Computed mean nearest-neighbour distance, band gap, electron affinity and ionisation energy across single layers that contain selenium

Below are 7 single layers that contain selenium with their mean nearest-neighbour distance, band gap, electron affinity and ionisation energy. All values were calculated with vdW-DF-cx using SIESTA.

```
crystal   mean nearest-neighbour distance (Å)  band gap (eV)  electron affinity (eV)  ionisation energy (eV)
GaSe                                   2.4777           2.10                   3.713                   5.810
InSe                                   2.6749           1.70                   4.310                   6.013
Ge2SeS                                 2.4987           1.32                   3.372                   4.689
GeSe                                   2.5761           1.25                   3.452                   4.697
Bi2TeSe2                               2.9650           1.20                   4.788                   5.987
MgIn2Se4                               2.6024           0.79                   4.452                   5.246
GeSnSe4                                2.6446           0.29                   5.661                   5.947
```

The mean nearest-neighbour distance of Bi2TeSe2 is the largest in the table, at 2.9650 Å, and that of GaSe the smallest, at 2.4777 Å. As a tendency, a larger mean nearest-neighbour distance goes with a higher ionisation energy. GeSe and GaSe run against this: GeSe has the larger mean nearest-neighbour distance (2.5761 Å against 2.4777 Å), yet its ionisation energy is lower, 4.697 eV against 5.810 eV.